Crystals that contain titanium, calculated formation energy and Drude plasma energy

The formation energy and Drude plasma energy shown here for 11 crystals that contain titanium are calculated values. The unnamed code was used, with PBEsol as the method.

```
crystal     structure  formation energy (eV/atom)  Drude plasma energy (eV)
TiCu2Mo         P-6m2                        0.22                      5.31
HfTiSi3Ge          C2                       −0.58                      5.32
Hf2TiNbN2        Amm2                       −1.29                      3.82
HfTi2N           Cmmm                       −1.11                      3.56
TiIr3      Cu3Au type                       −0.73                      6.14
TiWN             P3m1                       −0.91                      5.44
HfTiPC         P4/mmm                       −0.71                      5.18
LiTiS2          P-3m1                       −1.53                      3.90
TiMoSi4          F222                       −0.62                      3.34
ScTi5           P-62m                        0.03                      2.92
TiAl2Ag          P3m1                       −0.06                      3.73
```

The highest formation energy in the table is found for TiCu2Mo (0.22 eV/atom), the lowest for LiTiS2 (−1.53 eV/atom). In this table, Drude plasma energy and formation energy do not appear to be related in any clear way. Although the Drude plasma energy is nearly the same for TiCu2Mo (5.31 eV) and HfTiSi3Ge (5.32 eV), their formation energy is not: 0.22 eV/atom for TiCu2Mo, −0.58 eV/atom for HfTiSi3Ge. The 3 crystals that contain nitrogen have a mean formation energy of −1.10 eV/atom, the others one of −0.50 eV/atom.